### Table of maximum atomic spin moment, density and degree of spin polarisation near the Fermi level, crystals that contain iron

Calculated values (PBEsol, VASP 6.6.1) of the maximum atomic spin moment, density and degree of spin polarisation near the Fermi level are tabulated for 6 crystals that contain iron.

| crystal | max. spin moment of an atom (μB) | density (g/cm³) | degree of spin polarisation (%) |
|---|---|---|---|
| ZnFeO2 (P-6m2) | 3.6 | 5.58 | 96 |
| FeNi2Au (Pmma) | 3.0 | 12.35 | 66 |
| Fe3Ni2Pd (C2/m) | 2.7 | 9.30 | 56 |
| Mg2MnFeO6 (P4/mmm) | 2.6 | 4.30 | 1 |
| FeCoNi (Pmm2) | 2.6 | 9.01 | 56 |
| MnFeB2 (Pmc2_1) | 1.7 | 6.93 | 60 |

The highest density in the table is found for FeNi2Au (12.35 g/cm³), the lowest for Mg2MnFeO6 (4.30 g/cm³). No tendency linking the maximum atomic spin moment to the density can be made out from these values. Split by whether they contain nickel, the crystals give mean densities of 10.22 g/cm³ (3 crystals) and 5.60 g/cm³ (the rest).